# Crystals of space group I4/mmm that contain ruthenium: elastic constant C33 and density

We calculated the elastic constant C33 and density for 7 crystals of space group I4/mmm that contain ruthenium using SevenNet-l3i5 in SevenNet 0.13.0, and the results are gathered in the table.

<table>
<tr><th>crystal</th><th>C33 (GPa)</th><th>density (g/cm³)</th></tr>
<tr><td>BaRuBi2</td><td>46.66</td><td>8.392</td></tr>
<tr><td>Ni2RuSi6</td><td>205.54</td><td>5.130</td></tr>
<tr><td>Al4CoNiRu2</td><td>254.45</td><td>6.898</td></tr>
<tr><td>Al4Co2RhRu</td><td>282.16</td><td>7.052</td></tr>
<tr><td>Ni4Ru5</td><td>326.83</td><td>10.848</td></tr>
<tr><td>CoIrRu2</td><td>368.38</td><td>13.997</td></tr>
<tr><td>PtRhRu2</td><td>383.49</td><td>14.357</td></tr>
</table>

By and large, the density and the elastic constant C33 rise together here: where the density is higher, the elastic constant C33 is usually higher too. BaRuBi2 runs against this trend. Its density is higher than that of Al4CoNiRu2 (8.392 g/cm³ against 6.898 g/cm³), yet its elastic constant C33 is lower (46.66 GPa against 254.45 GPa). A mean density of 7.625 g/cm³ is found for the 3 crystals that contain nickel, against 10.950 g/cm³ for the remaining ones. The density spans a range from 5.130 g/cm³ for Ni2RuSi6 up to 14.357 g/cm³ for PtRhRu2, which mark the lowest and highest values in the set.